This table gives the electron affinity, ionisation energy, mean nearest-neighbour distance and minimum direct gap of 12 films with (11-20) faces. All values were calculated with PBE+D3(BJ) using SIESTA.

| crystal | crystal structure | film | electron affinity (eV) | ionisation energy (eV) | mean nearest-neighbour distance (Å) | minimum direct gap (eV) |
|---|---|---|---|---|---|---|
| KCaCO3F(11-20) | P-6m2 | 12.7 Å | 1.224 | 5.58 | 1.78 | 4.4 |
| Ba2SO(11-20) | R-3m | 6.2 Å | 1.242 | 2.79 | 2.72 | 1.7 |
| LuCuIN(11-20) | P3m1 | 3.7 Å | 2.103 | 4.05 | 2.07 | 1.9 |
| Al2PN(11-20) | R3m | 3.5 Å | 3.085 | 5.79 | 1.95 | 2.7 |
| In2AsP(11-20) | R3m | 4.3 Å | 3.394 | 5.09 | 2.56 | 1.9 |
| CdZnS2(11-20) | – | 8 Å, S at the surface | 3.661 | 6.07 | 2.37 | 2.4 |
| HgCdTe2(11-20) | R3m | 9.2 Å | 3.838 | 5.04 | 2.80 | 1.2 |
| MgCdSeS(11-20) | P3m1 | 12.5 Å | 3.922 | 6.19 | 2.49 | 2.3 |
| MgSnN2(11-20) | R3m | 3.4 Å | 4.148 | 5.35 | 1.99 | 1.3 |
| Cd2SeS(11-20) | P3m1 | 8.6 Å | 4.193 | 6.06 | 2.55 | 1.9 |
| CdSe(11-20) | wurtzite | 8.6 Å | 4.233 | 5.94 | 2.64 | 1.7 |
| Ag2BrCl(11-20) | R-3m | 7.9 Å | 4.501 | 5.79 | 2.70 | 1.3 |

Looking at the minimum direct gaps and mean nearest-neighbour distances together, a larger minimum direct gap is mostly accompanied by a smaller mean nearest-neighbour distance. This does not hold for In2AsP(11-20) and MgSnN2(11-20). Although the minimum direct gap of In2AsP(11-20) is larger (1.9 eV compared with 1.3 eV), its mean nearest-neighbour distance of 2.56 Å is larger than the 1.99 Å of MgSnN2(11-20).